We report here the maximum gap near the Fermi level and maximum shift of a host atom of 15 silicon interstitials, each calculated with PBE in GPAW.

<table>
<tr><th>crystal</th><th>crystal structure</th><th>defect</th><th>max. gap near the Fermi level (eV)</th><th>max. shift of a host atom (Å)</th></tr>
<tr><td>SiGeS4</td><td>I-4</td><td>Si interstitial, cell of 31 atoms</td><td>1.13</td><td>1.85</td></tr>
<tr><td>Zr2SiGeO8</td><td>I-4</td><td>Si interstitial, cell of 25 atoms</td><td>1.24</td><td>1.52</td></tr>
<tr><td>SiO2</td><td>I-4</td><td>Si interstitial, cell of 37 atoms</td><td>2.57</td><td>1.32</td></tr>
<tr><td>SiGe5N8</td><td>I-4</td><td>Si interstitial, cell of 29 atoms</td><td>1.03</td><td>1.02</td></tr>
<tr><td>SiS2</td><td>I-42d</td><td>Si interstitial, cell of 31 atoms</td><td>1.38</td><td>1.01</td></tr>
<tr><td>Si4SnC5</td><td>P3m1</td><td>Si interstitial, cell of 31 atoms</td><td>0.50</td><td>0.33</td></tr>
<tr><td>Si3N4</td><td>P6_3/m</td><td>Si interstitial, cell of 29 atoms</td><td>1.82</td><td>0.28</td></tr>
<tr><td>Si7Ge3</td><td>Cm</td><td>Si interstitial, cell of 31 atoms</td><td>0.32</td><td>0.27</td></tr>
<tr><td>Si5Ge3</td><td>Pm</td><td>Si interstitial, cell of 33 atoms</td><td>0.28</td><td>0.21</td></tr>
<tr><td>SiC</td><td>P6_3mc</td><td>Si interstitial, cell of 33 atoms</td><td>0.30</td><td>0.20</td></tr>
<tr><td>SiGe</td><td>Cm</td><td>Si interstitial, cell of 37 atoms</td><td>0.40</td><td>0.16</td></tr>
<tr><td>Si7Ge</td><td>Amm2</td><td>Si interstitial, cell of 33 atoms</td><td>0.43</td><td>0.14</td></tr>
<tr><td>Si</td><td>I4_1/amd</td><td>Si interstitial, +1% biaxial strain in the (001) plane, cell of 33 atoms</td><td>0.46</td><td>0.11</td></tr>
<tr><td>Si2Ge</td><td>I-4m2</td><td>Si interstitial, cell of 31 atoms</td><td>0.56</td><td>0.11</td></tr>
<tr><td>Si3Ge5</td><td>P-43m</td><td>Si interstitial, cell of 33 atoms</td><td>0.27</td><td>0.10</td></tr>
</table>

The maximum shift of a host atom ranges from 0.10 Å for the Si interstitial in Si3Ge5 to 1.85 Å for the Si interstitial in SiGeS4. With few exceptions, the maximum shift of a host atom is larger where the maximum gap near the Fermi level is larger. For the Si interstitial in Si2Ge and the Si interstitial in Si7Ge3, the trend does not hold: the maximum gap near the Fermi level is 0.56 eV for the Si interstitial in Si2Ge and 0.32 eV for the Si interstitial in Si7Ge3, whereas the maximum shift of a host atom is 0.11 Å and 0.27 Å, respectively, so the maximum shift of a host atom of the Si interstitial in Si2Ge is smaller.